Calculated values of ionisation energy and minimum direct gap are given for 8 films that contain oxygen. The calculations used PBEsol+D3(BJ) in GPAW. All structures were relaxed with LDA before these calculations.

| crystal | crystal structure | film | ionisation energy (eV) | minimum direct gap (eV) |
|---|---|---|---|---|
| SiO2(110) | – | 12 Å, O at the surface | 7.81 | 4.0 |
| Si4SO7(110) | – | 12 Å, S at the surface | 7.07 | 3.2 |
| Si4SeO7(110) | – | 12 Å, Se at the surface | 6.60 | 2.6 |
| Si5Se2O8(001) | – | 9 Å, Se at the surface | 6.49 | 2.4 |
| GaInO3(0001) | R-3 | 18.6 Å | 6.16 | 1.9 |
| BaSrCuBrO2(11-20) | R3m | 8.2 Å | 3.04 | 1.6 |
| MgZnO2(11-20) | R-3m | 8.9 Å | 4.77 | 1.2 |
| Mg2ZnO3(100) | P2_1/m | 5.1 Å | 6.60 | 1.0 |

On the whole, the minimum direct gap rises with the ionisation energy. Mg2ZnO3(100) and GaInO3(0001) run against this: Mg2ZnO3(100) has the higher ionisation energy (6.60 eV against 6.16 eV), yet its minimum direct gap is smaller, 1.0 eV against 1.9 eV. Of all the entries, SiO2(110) has the largest minimum direct gap, at 4.0 eV. The smallest minimum direct gap, 1.0 eV, is found for Mg2ZnO3(100).